**Densities for a set of crystals of space group R-3m**

Below are densities of 6 crystals of space group R-3m, calculated with BLYP+D3(BJ) using VASP. Only the mean atomic mass is not calculated. It is fixed by the formula.

| crystal | mean atomic mass (u) | density (g/cm³) |
|---|---|---|
| As | 75 | 5.8 |
| P | 31 | 3.2 |
| Te | 128 | 6.6 |
| Bi2Se3 | 131 | 7.7 |
| BiTe | 168 | 8.5 |
| Sb | 122 | 6.7 |

The highest density in the table belongs to BiTe, at 8.5 g/cm³, and the lowest to P, at 3.2 g/cm³. As a rule, the entries with a higher density are also those with a higher mean atomic mass. The trend does not hold for Sb and Te. Although the density of Sb is higher (6.7 g/cm³ versus 6.6 g/cm³), its mean atomic mass is lower (122 u versus 128 u).